**Computed maximum zone-centre phonon frequency without LO shift, band gap and density across crystals of three elements**

This entry collects 8 crystals of three elements. For each one, the maximum zone-centre phonon frequency without LO shift, band gap and density were calculated with PBE, and the runs were done in VASP.

| crystal | structure | max. phonon at Γ, no LO shift (cm⁻¹) | band gap (eV) | density (g/cm³) |
|---|---|---|---|---|
| LiMgAs | half-Heusler | 312 | 1.37 | 2.95 |
| LiAl2Ni | Heusler | 473 | 0.00 | 3.89 |
| Zn2CoAg | P4/mmm | 227 | 0.00 | 8.84 |
| TiNiSi2 | P4/mmm | 392 | 0.00 | 5.25 |
| ZrSi3O8 | P3 | 1190 | 5.09 | 2.22 |
| NaCuTe | P4/nmm | 154 | 0.61 | 5.12 |
| CrCo2Si | Heusler | 306 | 0.00 | 7.36 |
| ScGaN2 | R3m | 619 | 2.01 | 4.47 |

Crystals with a larger band gap tend to have a lower density, though the trend has exceptions. NaCuTe runs against this trend. Its band gap is larger than that of LiAl2Ni (0.61 eV against 0.00 eV), yet its density is higher (5.12 g/cm³ against 3.89 g/cm³).